**Table of minimum direct gaps for crystals that contain sulfur**

For 7 crystals that contain sulfur, the minimum direct gaps were calculated with TM in VASP 6.6.1 and are given in the table. Structures had been relaxed with HSE06+D3 before these calculations. No calculation lies behind the mean atomic mass. The formula fixes it.

| crystal | structure | mean atomic mass (u) | minimum direct gap (eV) |
|---|---|---|---|
| SbS2 | C2/m | 61.96 | 0.93 |
| Bi6Te3Se4S2 | P-1 | 134.45 | 1.15 |
| Bi6Te3Se4S2 | Cm | 134.45 | 1.16 |
| Sb2S3 | Pnma | 67.94 | 1.44 |
| MoS2 | P6_3/mmc | 53.36 | 1.74 |
| CS14 | R-3m | 30.72 | 2.79 |
| CSO | R3m | 20.02 | 5.18 |

Minimum direct gap and mean atomic mass tend to move in opposite directions in this table. Bi6Te3Se4S2 (Cm) and SbS2 do not fit. The minimum direct gap is larger for Bi6Te3Se4S2 (Cm) (1.16 eV against 0.93 eV), while the mean atomic mass of Bi6Te3Se4S2 (Cm) is higher (134.45 u against 61.96 u).